### Maximum zone-centre phonon frequency without LO shift, minimum optical phonon frequency and band gap for a set of crystals of space group R3m

Listed here are 6 crystals of space group R3m together with their maximum zone-centre phonon frequency without LO shift, minimum optical phonon frequency and band gap. The calculations used r2SCAN+rVV10 as implemented in VASP. The mean atomic mass is not a calculated result. It follows from the formula.

| crystal | max. phonon at Γ, no LO shift (cm⁻¹) | min. optical phonon at Γ (cm⁻¹) | mean atomic mass (u) | band gap (eV) |
|---|---|---|---|---|
| SnTe | 70 | 45 | 123.2 | 0.3 |
| SiSnC2 | 876 | 121 | 42.7 | 0.0 |
| GaInTe2 | 249 | 42 | 109.9 | 0.5 |
| PtSiSnC | 768 | 96 | 88.5 | 0.0 |
| NbSiC2 | 846 | -47 | 36.3 | 0.0 |
| MoTeS | 416 | 163 | 85.2 | 0.6 |

The 3 crystals that contain tellurium have a mean band gap of 0.5 eV, the others one of 0.0 eV. On the whole, band gap runs against maximum zone-centre phonon frequency without LO shift: where the maximum zone-centre phonon frequency without LO shift is higher, the band gap tends to be smaller. The trend does not hold for MoTeS and SnTe. Although the maximum zone-centre phonon frequency without LO shift of MoTeS is higher (416 cm⁻¹ versus 70 cm⁻¹), its band gap is larger (0.6 eV versus 0.3 eV). Negative entries in the phonon table stand for imaginary frequencies. Any imaginary frequency means the structure is not stable in this form.